Crystals that contain titanium: formation energy and mean nearest-neighbour distance

This table gives calculated values of the formation energy and mean nearest-neighbour distance for 14 crystals that contain titanium. The calculations were carried out with PET-OMat-S in UPET.

\begin{tabular}{lrr}
\hline
crystal & formation energy (eV/atom) & mean nearest-neighbour distance (Å) \\
\hline
TiW3N4 (P3m1) & -0.44 & 1.97 \\
TiNi2Ag (Heusler) & -0.13 & 2.60 \\
TiAl2Mo (I4/mmm) & -0.31 & 2.75 \\
MgTi (CsCl type) & 0.24 & 2.90 \\
TiS (WC type) & -1.48 & 2.48 \\
TiSnSe4 (Imma) & -0.68 & 2.62 \\
ZrTiNi2Si4 (Pm) & -0.57 & 2.45 \\
HfTi4Ta2VSi8 (Cmmm) & -0.40 & 2.59 \\
Li5TiP3 (C2/c) & -0.79 & 2.44 \\
TiNb5AlRu7 (Amm2) & -0.36 & 2.66 \\
Ti3Nb2N5 (Immm) & -1.44 & 2.13 \\
TiAl5Ir (P4/mmm) & -0.55 & 2.60 \\
Mg2ZrTiS6 (R3) & -1.37 & 2.47 \\
TiAl (Pmmm) & -0.22 & 2.83 \\
\hline
\end{tabular}

In this set, MgTi stands at the top in formation energy, with 0.24 eV/atom, and TiS at the bottom, with -1.48 eV/atom. As a rule, though not without exceptions, the crystals whose formation energy is higher are also those whose mean nearest-neighbour distance is larger. The comparison of TiW3N4 with TiS runs against this pattern. Although TiW3N4 has a higher formation energy (-0.44 eV/atom versus -1.48 eV/atom), its mean nearest-neighbour distance of 1.97 Å is smaller than that of TiS (2.48 Å). The same kind of departure appears when HfTi4Ta2VSi8 is compared with TiSnSe4. At -0.40 eV/atom, the formation energy of HfTi4Ta2VSi8 is higher than that of TiSnSe4, which is -0.68 eV/atom, but the mean nearest-neighbour distance of HfTi4Ta2VSi8, at 2.59 Å, is smaller than the value of 2.62 Å for TiSnSe4. Not all of these crystals are necessarily obtainable in practice, since calculations like these cannot show that, and some exist only on paper.